### Calculated effective hole mass, mean nearest-neighbour distance, effective electron mass and band gap of crystals that contain phosphorus

Below are effective hole mass, mean nearest-neighbour distance, effective electron mass and band gap for 13 crystals that contain phosphorus. These are calculated values, obtained with RPBE in GPAW.

```
crystal               hole mass (mₑ)  mean nearest-neighbour distance (Å)  electron mass (mₑ)  band gap (eV)
Ga2AsP (R3m)                     0.1                                2.447                0.05            0.6
Li4Zn4As3P (P-43m)               0.1                                2.570                0.06            0.7
Al2InSbP2 (I-4m2)                0.2                                2.514                0.13            0.9
ScAlGaBP4 (P1)                   0.8                                2.227                0.44            0.9
AlGa2As2P (Imm2)                 0.2                                2.452                0.07            1.0
Li4Zn4AsP3 (P-43m)               0.2                                2.537                0.14            1.1
Al5InP6 (P3m1)                   0.4                                2.410                0.36            1.3
Al2AsP (Ima2)                    0.3                                2.430                0.32            1.4
LiZnP (half-Heusler)             0.2                                2.521                0.13            1.4
Al2AsP (R3m)                     0.3                                2.428                0.34            1.5
Al3As2P (P3m1)                   0.3                                2.450                0.34            1.5
AlInP2 (P-4m2)                   0.2                                2.461                0.14            1.5
Al2AsP (F-43m)                   0.3                                2.433                0.33            1.6
```

Of all crystals listed, Li4Zn4As3P has the largest mean nearest-neighbour distance (2.570 Å) and ScAlGaBP4 the smallest (2.227 Å). Crystals with a larger effective hole mass mostly have a smaller mean nearest-neighbour distance. The tendency does not hold for Al2InSbP2 and Ga2AsP. Here Al2InSbP2 has the larger effective hole mass, 0.2 mₑ against 0.1 mₑ, but a larger mean nearest-neighbour distance, 2.514 Å against 2.447 Å. Measured band gaps are usually larger than those from RPBE.